The density of states near the Fermi level and mean nearest-neighbour distance given below for 8 crystals of three elements were obtained from PBE calculations performed with SIESTA 5.4.2.

| crystal | DOS within 0.2 eV of the Fermi level (states/eV per atom) | mean nearest-neighbour distance (Å) |
|---|---|---|
| LiTaF3 (P6_3/mmc) | 1.0 | 1.9137 |
| NbV4C5 (I4/mmm) | 0.6 | 2.0654 |
| Ti2TaC3 (P-3m1) | 0.3 | 2.1908 |
| TiSnC2 (R-3m) | 0.2 | 2.2670 |
| Ni4SiSn (P-6m2) | 0.6 | 2.4104 |
| Cd3Cu3P4 (P-42m) | 0.5 | 2.4664 |
| BeHgS2 (P4/mmm) | 0.2 | 2.5995 |
| Hf2NiIr (P4/mmm) | 0.9 | 2.7792 |

Averaged over the 3 crystals that contain carbon, the density of states near the Fermi level is 0.4 states/eV per atom. For the other crystals the average is 0.6 states/eV per atom. The data do not reveal any clear connection between the mean nearest-neighbour distance and the density of states near the Fermi level.